Mean nearest-neighbour distance, density and maximum atomic spin moment of crystals of space group R3

For this exercise we take 13 crystals of space group R3 and tabulate their mean nearest-neighbour distance, density and maximum atomic spin moment, values that were calculated with PBE using Quantum ESPRESSO. Only the mean atomic mass does not stem from the calculations, since the formula already determines it.

| crystal | mean nearest-neighbour distance (Å) | density (g/cm³) | max. spin moment of an atom (μB) | mean atomic mass (u) |
|---|---|---|---|---|
| Sc2RuBiO6 | 2.082 | 6.44 | 0.60 | 49.60 |
| La2RuBiO6 | 2.174 | 7.45 | 0.61 | 68.39 |
| V3GaO6 | 1.755 | 2.53 | 0.75 | 31.85 |
| V3InO6 | 1.771 | 2.62 | 0.86 | 36.36 |
| TaV2MoO6 | 2.002 | 7.45 | 1.18 | 47.48 |
| TaV2MoS6 | 2.393 | 5.57 | 1.30 | 57.11 |
| FeNi2SbO6 | 1.967 | 6.21 | 1.49 | 39.10 |
| VAl3O6 | 1.890 | 4.11 | 1.50 | 22.79 |
| TaV2MoSe6 | 2.534 | 7.09 | 1.57 | 85.26 |
| KNiP3O9 | 1.661 | 2.60 | 1.62 | 23.91 |
| Cr2BiAsO6 | 1.975 | 6.52 | 2.40 | 48.39 |
| FeRuBi2O6 | 2.087 | 8.69 | 3.52 | 67.09 |
| Sc2CrFeO6 | 1.985 | 4.48 | 3.60 | 29.37 |

The mean atomic mass does not follow the maximum atomic spin moment in any obvious way here. Of all the crystals in the table, Sc2CrFeO6 has the largest maximum atomic spin moment, 3.60 μB, and Sc2RuBiO6 the smallest, 0.60 μB.

If we split the table, the 3 crystals that contain iron come to a mean maximum atomic spin moment of 2.87 μB, and the remaining ones to 1.24 μB. Along TaV2MoO6 1.18 μB, TaV2MoS6 1.30 μB, TaV2MoSe6 1.57 μB, where only one element is exchanged for its heavier neighbour in the same group, the maximum atomic spin moment goes up each time.